The table below lists the transverse speed of sound, longitudinal speed of sound and Young's modulus of 11 crystals that contain niobium, all calculated with MACE-MPA-0 in MACE 0.3.16.

```
crystal,transverse speed of sound (km/s),longitudinal speed of sound (km/s),Young's modulus (GPa)
Na2NbBiO6 (R3),2.47,4.59,82
Nb6SnPb (Pm-3),2.60,4.81,167
NbPbO3 (cubic perovskite),2.37,5.36,128
Nb4VSi (P4/mcc),2.49,5.37,124
TaNbAg2O6 (R-3),3.00,5.76,183
TiNbCo4 (F-43m),2.85,5.96,181
Ba2ZrNbO6 (Fm-3m),3.49,6.36,194
TiTa2NbV2C4 (Pm),3.47,6.63,288
Ba2ScNbO6 (Fm-3m),3.84,6.66,216
TiNbVN3 (C2/m),4.13,7.82,298
ZrNbSi2O8 (I-4m2),4.34,8.25,226
```

Among these crystals, ZrNbSi2O8 has the highest transverse speed of sound, at 4.34 km/s, while NbPbO3 has the lowest, at 2.37 km/s. A higher transverse speed of sound generally goes along with a higher longitudinal speed of sound in this set. An example of an exception is provided by Na2NbBiO6 and NbPbO3. The transverse speed of sound is higher for Na2NbBiO6 (2.47 km/s) than for NbPbO3 (2.37 km/s), but the longitudinal speed of sound is lower for Na2NbBiO6, at 4.59 km/s against 5.36 km/s.